The table lists distance to the site's neighbours and change in volume per atom for 12 indium-doped crystals. All values were calculated with rev-vdW-DF2 in VASP.

| crystal | crystal structure | defect | mean distance to neighbours (Å) | change in volume (%) |
|---|---|---|---|---|
| Ge2Sn2Te3Se | Pm | In-doped, cell of 32 atoms | 3.28 | -0.72 |
| CdGe2I6 | P-3m1 | In-doped, cell of 36 atoms | 3.12 | 0.73 |
| Ge2As2Te5 | P-3m1 | In-doped, cell of 36 atoms | 3.04 | 0.16 |
| TiMoTe4 | P-6m2 | In-doped, cell of 24 atoms | 2.96 | 3.57 |
| NbMoTe2Se2 | P-6m2 | In-doped, cell of 24 atoms | 2.94 | 3.15 |
| WMoTe4 | P-6m2 | In-doped, −1.5% biaxial strain in the (0001) plane, cell of 24 atoms | 2.93 | 3.45 |
| NbWTe2Se2 | P3m1 | In-doped, cell of 24 atoms | 2.84 | 3.13 |
| WTeSe | P-6m2 | In-doped, cell of 24 atoms | 2.73 | 3.57 |
| GeSe2 | CdI2 type | In-doped, cell of 27 atoms | 2.72 | 1.26 |
| MoSnSe4 | P-6m2 | In-doped, cell of 24 atoms | 2.72 | -0.36 |
| WMoTeS3 | P3m1 | In-doped, cell of 24 atoms | 2.58 | 3.18 |
| ZnPbS2 | R-3m | In-doped, −4.5% biaxial strain in the (0001) plane, cell of 32 atoms | 2.44 | 0.65 |

The change in volume per atom and the distance to the site's neighbours show no clear relation in this table.